## Sheets that contain bromine: calculated band gap and mean nearest-neighbour distance

Calculated values of the band gap and mean nearest-neighbour distance are reported for 8 sheets that contain bromine. SIESTA 5.4.2 was used throughout, with PBE+D3(BJ) as the method.

| crystal | form | band gap (eV) | mean nearest-neighbour distance (Å) |
|---|---|---|---|
| LiCuBr2 | 4 layers | 2.2 | 2.5074 |
| MgSnBr6 | single layer | 1.9 | 2.6712 |
| CdSnBr6 | single layer | 1.8 | 2.6860 |
| ZnSnBr6 | single layer | 1.8 | 2.6386 |
| HgSnBr6 | single layer | 1.7 | 2.6916 |
| Al2PBr | single layer | 0.5 | 2.4771 |
| In2PBr | single layer | 0.3 | 2.6841 |
| Ga2PBr | single layer | 0.0 | 2.4713 |

Among the crystals considered, LiCuBr2 has the largest band gap, at 2.2 eV, while the smallest band gap, 0.0 eV, is obtained for Ga2PBr. For the crystals in the table, the band gap gives no clear indication of the mean nearest-neighbour distance. The mean band gap amounts to 0.3 eV for the 3 crystals that contain phosphorus and to 1.9 eV for the others.